The table below gives the densities of states near the Fermi level of 7 crystals of space group P2/m, which I calculated with PBE in CP2K 2026.2. The geometries come from a prior relaxation with PBE+D3(BJ). The mean atomic mass column comes from the formula alone, not from the calculations.

```
crystal  DOS within 0.2 eV of the Fermi level (states/eV per atom)  mean atomic mass (u)
NbPtS4                                                       0.617                  69.4
NbPtTe4                                                      0.642                 133.1
HfNbS4                                                       0.378                  66.6
NbPtSe4                                                      0.610                 100.6
HfSnSe4                                                      0.221                 102.2
TaAlSe4                                                      0.223                  87.3
TaGaSe4                                                      0.292                  94.4
```

The density of states near the Fermi level is highest for NbPtTe4 and lowest for HfSnSe4. I see no clear relation between mean atomic mass and density of states near the Fermi level in this table. Down the group, the density of states near the Fermi level shows no steady trend: NbPtS4 0.617 states/eV per atom, NbPtSe4 0.610 states/eV per atom, NbPtTe4 0.642 states/eV per atom.